**Crystals that contain aluminium with their calculated maximum zone-centre phonon frequency without LO shift and mean nearest-neighbour distance**

Listed are 18 crystals that contain aluminium and their maximum zone-centre phonon frequency without LO shift and mean nearest-neighbour distance. The calculations used r2SCAN and were carried out in VASP.

```
crystal    structure  max. phonon at Γ, no LO shift (cm⁻¹)  mean nearest-neighbour distance (Å)
Al2Si2O7       Fd-3m                                996.79                                1.798
GaAlN2         I-42d                                729.93                                1.904
InAlN2        Pmc2_1                                728.11                                1.956
Sc3AlN4       I4/mmm                                612.73                                2.151
AlCuCl4        P-42c                                513.21                                2.181
AlB2Sb3         Imm2                                565.26                                2.349
Al2SbP           R3m                                419.36                                2.452
GaAlAs2         P3m1                                359.81                                2.454
GaAlAs2        I-42d                                366.73                                2.456
AlInAs2          R3m                                353.47                                2.500
NbAlCu2       P4/mmm                                298.21                                2.576
AlPt2         I4/mmm                                353.35                                2.586
AlCuAgPd       F-43m                                253.42                                2.648
GaAlSb2        P-4m2                                330.51                                2.666
TaAl6W        P4/mmm                                378.80                                2.702
Ti2AlGa         Cmmm                                349.58                                2.792
TiAl         WC type                                353.12                                2.846
AlIn3     Cu3Au type                                135.50                                3.242
```

Al2Si2O7 has the highest maximum zone-centre phonon frequency without LO shift in the table, 996.79 cm⁻¹. The lowest maximum zone-centre phonon frequency without LO shift belongs to AlIn3, at 135.50 cm⁻¹. As a rule here, the mean nearest-neighbour distance is smaller in crystals whose maximum zone-centre phonon frequency without LO shift is higher.

Not every crystal fits. TaAl6W has the higher maximum zone-centre phonon frequency without LO shift (378.80 cm⁻¹, against 298.21 cm⁻¹ for NbAlCu2) but the larger mean nearest-neighbour distance (2.702 Å, against 2.576 Å). The 3 crystals that contain nitrogen have a mean maximum zone-centre phonon frequency without LO shift of 690.26 cm⁻¹. For the others, the mean is 401.81 cm⁻¹.